# Computed elastic constant C44, volume per atom and Young's modulus for crystals that contain tellurium

Using MACE at the MACE-MPA-0 level, we obtained the elastic constant C44, volume per atom and Young's modulus of 7 crystals that contain tellurium, as listed below.

| crystal | structure | C44 (GPa) | volume per atom (Å³) | Young's modulus (GPa) |
|---|---|---|---|---|
| Zn3CdTe2O2 | P-4m2 | 11 | 20.505 | 39.5 |
| Zn2Cd2TeS3 | P3m1 | 13 | 25.309 | 42.6 |
| Zn3HgTe2SeS | P3m1 | 14 | 27.474 | 40.6 |
| Ta3SnTe6 | P6_3/mcm | 17 | 29.646 | 53.6 |
| Zn5TeSe2S2 | R3m | 20 | 23.445 | 62.1 |
| Sn3Te2S | P-3m1 | 32 | 30.013 | 52.3 |
| Mg5TeS4 | R-3m | 39 | 19.320 | 96.3 |

At 39 GPa, the elastic constant C44 of Mg5TeS4 is the highest in the table. That of Zn3CdTe2O2, 11 GPa, is the lowest. With few exceptions, the elastic constant C44 is higher where the Young's modulus is higher. One departure from this trend involves Zn2Cd2TeS3 and Zn3HgTe2SeS: although the Young's modulus of Zn2Cd2TeS3 is higher (42.6 GPa versus 40.6 GPa), its elastic constant C44, 13 GPa, is lower than that of Zn3HgTe2SeS, 14 GPa. Separating the 4 crystals that contain zinc from the rest gives mean elastic constants C44 of 14 GPa and 29 GPa, respectively.